The table below lists the minimum optical phonon frequency and transverse speed of sound of 6 crystals of four elements, all calculated with PET-OMat-S in UPET.

| crystal | structure | min. optical phonon at Γ (cm⁻¹) | transverse speed of sound (km/s) |
|---|---|---|---|
| Nb2Cr2CN | P4mm | 145.76 | 4.2 |
| YAl2GaN4 | Cm | 126.62 | 3.7 |
| TiTaCo12W2 | Amm2 | 105.50 | 3.3 |
| SrCdPCl | Pmm2 | 60.95 | 1.9 |
| FeNiPdPt | P2/m | 48.90 | 2.7 |
| Mg2Zn5CdTe8 | R3m | 16.49 | 1.9 |

Of the crystals listed, Nb2Cr2CN has the highest minimum optical phonon frequency (145.76 cm⁻¹), while the lowest minimum optical phonon frequency belongs to Mg2Zn5CdTe8 (16.49 cm⁻¹). The transverse speed of sound and the minimum optical phonon frequency broadly rise together. Where the transverse speed of sound is higher, the minimum optical phonon frequency is usually higher too. The trend does not hold for every pair. For FeNiPdPt the transverse speed of sound is 2.7 km/s, higher than the 1.9 km/s of SrCdPCl, but the minimum optical phonon frequency of FeNiPdPt is 48.90 cm⁻¹, which is lower than the 60.95 cm⁻¹ found for SrCdPCl.